### Maximum gap near the Fermi level and distance to the site's neighbours of point defects in crystals that contain oxygen

Calculated maximum gap near the Fermi level and distance to the site's neighbours are tabulated for 10 point defects in crystals that contain oxygen. Calculations were done with r2SCAN in the unnamed code.

| crystal | crystal structure | defect | max. gap near the Fermi level (eV) | mean distance to neighbours (Å) |
|---|---|---|---|---|
| Mg2Zn5O7 | R3m | Al-doped, cell of 42 atoms | 1.067 | 1.800 |
| KNbO3 | R3m | Ta-doped, cell of 45 atoms | 2.720 | 2.008 |
| Ca2Nb2O7 | Fd-3m | Mo-doped, cell of 44 atoms | 0.784 | 1.953 |
| ZnSnO3 | R-3 | 25% Ta | 2.284 | 2.017 |
| SrSiO3 | cubic perovskite | Na-doped, cell of 40 atoms | 3.941 | 2.571 |
| MgAl2O4 | spinel | 12.5% Se | 3.013 | 2.345 |
| TiO2 | P4_2/mnm | S-doped, cell of 24 atoms | 1.785 | 2.313 |
| LiNbO3 | R3c | Ru-doped, cell of 40 atoms | 1.443 | 1.963 |
| GeO2 | Pbcn | Ni-doped, cell of 24 atoms | 1.513 | 1.878 |
| BiSb3Br4O4 | – | Si-doped, sheet, cell of 24 atoms | 1.759 | 1.709 |

Where the distance to the site's neighbours is larger, the maximum gap near the Fermi level is usually larger as well. Against this trend, the maximum gap near the Fermi level of Mo-doped Ca2Nb2O7 (0.784 eV) is smaller than that of Si-doped BiSb3Br4O4 (1.759 eV), even though the distance to the site's neighbours of Mo-doped Ca2Nb2O7 (1.953 Å) is larger than that of Si-doped BiSb3Br4O4 (1.709 Å). Na-doped SrSiO3 has the largest maximum gap near the Fermi level in the table, at 3.941 eV. Mo-doped Ca2Nb2O7 has the smallest, at 0.784 eV.